**Elastic constant C33 and lattice parameter a computed for a set of crystals of space group I-42d that contain tellurium**

The elastic constant C33 and lattice parameter a given here for 8 crystals of space group I-42d that contain tellurium are results of LDA calculations run in SIESTA.

| crystal | C33 (GPa) | a (Å) |
|---|---|---|
| AlAgTe2 | 70 | 6.2226 |
| GaAuTe2 | 73 | 6.1880 |
| MgCdTe2 | 54 | 6.3661 |
| AlAuTe2 | 75 | 6.1805 |
| GaAgTe2 | 70 | 6.2198 |
| TlCuTe2 | 63 | 6.2265 |
| AgInTe2 | 64 | 6.3665 |
| NaAlTe2 | 19 | 7.1364 |

As a tendency, the elastic constant C33 and the lattice parameter a move in opposite directions. AgInTe2 has a higher elastic constant C33 than MgCdTe2, 64 GPa against 54 GPa. Its lattice parameter a is nevertheless larger, 6.3665 Å against 6.3661 Å. NaAlTe2 has the largest lattice parameter a in the set, 7.1364 Å, while AlAuTe2 has the smallest lattice parameter a, 6.1805 Å.